Crystals of space group Imma that contain indium, calculated density, lattice parameter b, band gap and lattice parameter a

The density, lattice parameter b, band gap and lattice parameter a below were calculated for 9 crystals of space group Imma that contain indium with PBE, using VASP.

| crystal | density (g/cm³) | b (Å) | band gap (eV) | a (Å) |
|---|---|---|---|---|
| MgAlInO4 | 4.75 | 6.189 | 2.56 | 5.9894 |
| Sc2AlInN4 | 5.31 | 8.889 | 0.76 | 6.3731 |
| InCuAu | 11.46 | 5.605 | 0.00 | 5.3684 |
| In2PTe | 5.67 | 7.168 | 0.00 | 6.9965 |
| GaInCuO4 | 6.16 | 6.354 | 0.00 | 6.0465 |
| ZnAlInO4 | 5.59 | 6.199 | 2.00 | 5.9871 |
| InGaZnO4 | 6.18 | 6.274 | 1.48 | 6.1334 |
| YZnIn | 6.63 | 5.970 | 0.00 | 5.5930 |
| MgAlInS4 | 3.32 | 7.524 | 1.68 | 7.3764 |

By and large, the crystals with the larger lattice parameter b are also those with the larger lattice parameter a. Sc2AlInN4 and In2PTe break the pattern. The lattice parameter b of Sc2AlInN4 is larger (8.889 Å against 7.168 Å), but its lattice parameter a is smaller (6.3731 Å against 6.9965 Å). Lattice parameter a ranges from 5.3684 Å for InCuAu to 7.3764 Å for MgAlInS4.

PBE usually gives band gaps smaller than those measured.